Table of band gaps for crystals that contain gallium

The table below gives the band gaps of 15 crystals that contain gallium, calculated with SCAN in VASP 6.6.1. The structures used here had already been relaxed with another method, LDA. The mean atomic mass in the table is not a calculated result. It follows directly from the chemical formula.

```
crystal	mean atomic mass (u)	band gap (eV)
AlGaO3 (C2/m)	29	4.046
ScGa2PO7 (Cm)	30	4.744
Sc2AlGa2N5 (R3m)	33	1.118
AlGa2P3 (Cm)	43	1.823
AlGa2P3 (Imm2)	43	1.838
AlGa2In2N5 (R3m)	47	1.565
La2AlGaO6 (C2/m)	47	4.494
ScGaIn4N6 (P3m1)	55	0.692
La2AlGaS6 (C2/m)	57	1.057
GaAlAs2 (Cm)	62	1.292
Ga3AlAs4 (Cm)	67	1.007
GaInAsN (P3m1)	68	0.000
Sc3Ga3In2 (P-6m2)	72	0.000
La2AlGaSe6 (C2/m)	85	0.602
GaSb (zinc blende)	96	0.242
```

Consider La2AlGaO6 4.494 eV, La2AlGaS6 1.057 eV, La2AlGaSe6 0.602 eV. One element is replaced by the next one down its group each time, and each time the band gap goes down. Compare mean atomic mass and band gap and you find that the higher the mean atomic mass, the smaller the band gap, in most but not all cases. La2AlGaO6 and Sc2AlGa2N5 run against this: La2AlGaO6 has the higher mean atomic mass (47 u against 33 u), yet its band gap is larger (4.494 eV against 1.118 eV). The 3 crystals that contain oxygen have a mean band gap of 4.428 eV. For the others the mean is 0.936 eV.